## Calculated minimum optical phonon frequency, volume per atom and Debye temperature across crystals that contain scandium

We compute the minimum optical phonon frequency, volume per atom and Debye temperature of 14 crystals that contain scandium with SevenNet-l3i5+D3(BJ), using SevenNet, and collect the results in the table. We derive the mean atomic mass from the formula, not from the calculations.

| crystal | structure | min. optical phonon at Γ (cm⁻¹) | volume per atom (Å³) | mean atomic mass (u) | elastic Debye temperature (K) |
|---|---|---|---|---|---|
| LuScNi2Sb2 | R3m | 80.72 | 19.1 | 97 | 277.3 |
| ScPdAs | half-Heusler | 175.40 | 19.1 | 75 | 199.6 |
| ScGaIn4N6 | P3 | 93.69 | 14.7 | 55 | 387.6 |
| ScAuO2 | R-3m | 101.36 | 13.9 | 68 | 285.3 |
| ScTaO4 | I-4m2 | 113.29 | 13.3 | 48 | 404.9 |
| ScIn3O6 | R3 | 129.11 | 12.7 | 49 | 448.7 |
| YSc2In3N6 | C2/m | 109.81 | 12.6 | 51 | 521.2 |
| YSc2In2N5 | C2/m | 119.42 | 12.5 | 48 | 556.9 |
| YSc5In2N8 | R3m | 62.15 | 12.0 | 41 | 635.0 |
| LaScAl2O6 | P-3m1 | 106.21 | 11.8 | 33 | 541.3 |
| Sc3Zn2AlO8 | R-3m | 114.52 | 11.3 | 30 | 600.2 |
| ScAlCu2O4 | P-3m1 | 56.55 | 11.3 | 33 | 482.5 |
| ScAl5N6 | R3 | 181.36 | 10.9 | 22 | 788.3 |
| Sc4AlN5 | R-3m | 120.35 | 10.6 | 28 | 815.6 |

The table places Sc4AlN5 at the top in Debye temperature, with 815.6 K, and ScPdAs at the bottom, with 199.6 K. Crystals with a higher Debye temperature mostly have a smaller volume per atom. An exception is YSc2In2N5, whose Debye temperature of 556.9 K is higher than that of ScAlCu2O4 (482.5 K), while its volume per atom, 12.5 Å³, is larger than that of ScAlCu2O4, 11.3 Å³. The 5 crystals that contain aluminium have a mean Debye temperature of 645.6 K, the others one of 412.9 K.